Mean nearest-neighbour distance, band gap and formation energy of crystals of space group P3m1 that contain oxygen

The mean nearest-neighbour distance, band gap and formation energy in the following table were computed in VASP with PBE, for 12 crystals of space group P3m1 that contain oxygen.

| crystal | mean nearest-neighbour distance (Å) | band gap (eV) | formation energy (eV/atom) |
|---|---|---|---|
| NaLiSO | 2.031 | 0.3 | −1.0305 |
| MgCuO2 | 1.973 | 0.0 | −1.5260 |
| LuAlO3 | 1.931 | 2.8 | −3.1243 |
| Ca2MgCdO4 | 2.180 | 1.3 | −2.3232 |
| Mg4GeSnO8 | 1.926 | 2.6 | −2.1925 |
| Zn2HgO3 | 2.025 | 0.0 | −0.9652 |
| LaGdSO2 | 2.466 | 2.4 | −3.1589 |
| ZrNbSiO6 | 1.989 | 0.0 | −2.3996 |
| KLiSO | 2.101 | 0.7 | −1.0214 |
| GdYO3 | 2.302 | 3.2 | −3.4920 |
| GdScO3 | 2.179 | 3.2 | −3.4009 |
| InAgSO | 2.338 | 0.0 | −0.5086 |

On the whole, the band gap tends to be smaller where the formation energy is higher. This does not hold for KLiSO and ZrNbSiO6. Although KLiSO has a higher formation energy, −1.0214 eV/atom against −2.3996 eV/atom, its band gap of 0.7 eV is larger than the 0.0 eV of ZrNbSiO6. For the 3 crystals that contain gadolinium, the average band gap is 2.9 eV. For all the others it is 0.9 eV.